The table lists the volume per atom and maximum atomic spin moment of 6 crystals of two elements, calculated with PBE+U in SIESTA 5.4.2. The mean atomic mass is fixed by the formula and does not depend on the calculations.

```
crystal  structure  volume per atom (Å³)  max. spin moment of an atom (μB)  mean atomic mass (u)
CrF2        P2_1/c                13.739                               3.8                  30.0
MnF2        rutile                13.454                               4.7                  31.0
VF2         rutile                13.279                               2.8                  29.6
CoF2        rutile                11.999                               2.8                  32.3
NiF2        rutile                11.453                               1.8                  32.2
NiO           R-3m                 9.476                               1.7                  37.3
```

Where the volume per atom is larger, the maximum atomic spin moment is mostly larger too. For CrF2 and MnF2 the order is different: CrF2 has the larger volume per atom (13.739 Å³ versus 13.454 Å³), while its maximum atomic spin moment (3.8 μB) is smaller than that of MnF2 (4.7 μB). The largest volume per atom belongs to CrF2 and the smallest volume per atom to NiO.